**Results for films with (001) faces: ionisation energy, band gap and electron affinity**

The following table summarises ionisation energy, band gap and electron affinity for 7 films with (001) faces. The values were computed in the unnamed plane-wave code at the r2SCAN+SOC level. Structures relaxed previously with PBE were used for these calculations.

```
crystal,crystal structure,film,ionisation energy (eV),band gap (eV),electron affinity (eV)
Mg2TeS(001),–,"12 Å, S at the surface",4.65,1.5,3.154
Sn(001),diamond,"11.6 Å, H-capped",4.81,0.5,4.354
Mg2TeSe(001),–,"12 Å, Se at the surface",4.85,1.4,3.430
MgTe(001),–,"12 Å, Te at the surface",5.09,1.1,4.042
TlBr(001),rock salt,13.5 Å,5.71,2.8,2.928
HfO2(001),P2_1/c,13.2 Å,7.38,4.3,3.132
WPbO4(001),I4_1/a,12.3 Å,7.67,3.4,4.233
```

Values of the band gap range from 0.5 eV for Sn(001) to 4.3 eV for HfO2(001). A general tendency is seen: as the band gap becomes larger, the ionisation energy mostly becomes higher too. One departure from this is found for Mg2TeS(001) compared with MgTe(001). The band gap is larger for Mg2TeS(001) (1.5 eV against 1.1 eV), but the ionisation energy is lower (4.65 eV against 5.09 eV).